Calculations with PBEsol in the unnamed plane-wave code provided the Young's modulus and density of states near the Fermi level of the 15 crystals of four elements collected in the following table.

| crystal | structure | Young's modulus (GPa) | DOS within 0.2 eV of the Fermi level (states/eV per atom) |
|---|---|---|---|
| TaRhWMo | F-43m | 225.6 | 1.212 |
| Sr2VReS6 | Fm-3m | 78.9 | 0.525 |
| PtIrWMo | Pmmm | 487.4 | 0.605 |
| Ba2FeBiO6 | Fm-3m | 171.7 | 0.140 |
| HfRuWC | P-6m2 | 314.2 | 0.475 |
| Ti2WMoSi4 | Pmm2 | 237.6 | 0.424 |
| TiNiWMo | F-43m | 204.8 | 1.249 |
| HfPdRuSi2 | I-4m2 | 231.9 | 0.397 |
| AlInAu2O4 | R-3m | 126.7 | 0.113 |
| TiFePb2O6 | P4/mmm | 231.8 | 0.177 |
| Ni2Pd3PtSi3 | Amm2 | 185.6 | 0.217 |
| HfVSiC | P4/mmm | 216.9 | 0.652 |
| InAuPdGe | P3m1 | 37.3 | 0.404 |
| TaNb2MoC2 | P3m1 | 325.5 | 0.367 |
| Ba2AlOsO6 | Fm-3m | 247.6 | 0.294 |

Among the crystals in the table, TiNiWMo has the highest density of states near the Fermi level, at 1.249 states/eV per atom, and AlInAu2O4 has the lowest density of states near the Fermi level, at 0.113 states/eV per atom. Within this table, the density of states near the Fermi level and the Young's modulus show no clear relation to each other. HfPdRuSi2 and InAuPdGe have nearly the same density of states near the Fermi level, 0.397 states/eV per atom and 0.404 states/eV per atom, yet their Young's moduli differ clearly, at 231.9 GPa and 37.3 GPa.